Minimum direct gaps calculated for crystals of two elements

This table reports the minimum direct gaps of 15 crystals of two elements, calculated with rSCAN using Quantum ESPRESSO. For every crystal, the structure entering these calculations had first been relaxed with PBEsol. No calculation is involved in the mean atomic mass, which follows from the composition given by the formula.

| crystal | structure | minimum direct gap (eV) | mean atomic mass (u) |
|---|---|---|---|
| SrF2 | fluorite | 7.68 | 41.87 |
| Si3N4 | P6_3/m | 5.19 | 20.04 |
| TiO2 | Pbca | 2.84 | 26.62 |
| TiSi | zinc blende | 0.28 | 37.98 |
| TiO2 | P3_121 | 4.09 | 26.62 |
| CuH | wurtzite | 1.74 | 32.28 |
| WO3 | ReO3 type | 1.64 | 57.96 |
| CsCl | rock salt | 5.50 | 84.18 |
| TiO2 | P6_3/mmc | 3.95 | 26.62 |
| KI | CsCl type | 4.42 | 83.00 |
| KCl | rock salt | 5.75 | 37.27 |
| NaS | P6_3/mmc | 1.58 | 27.52 |
| KS | P6_3/mmc | 1.87 | 35.58 |
| Si3N4 | I-43d | 4.89 | 20.04 |
| LiH | P6_3/mmc | 3.58 | 3.97 |

Across the table, the minimum direct gap ranges from 0.28 eV for TiSi to 7.68 eV for SrF2. No clear relation between the mean atomic mass and the minimum direct gap is apparent in this table. For TiSi and KCl, the mean atomic mass is nearly identical (37.98 u and 37.27 u), whereas the minimum direct gap differs markedly (0.28 eV and 5.75 eV).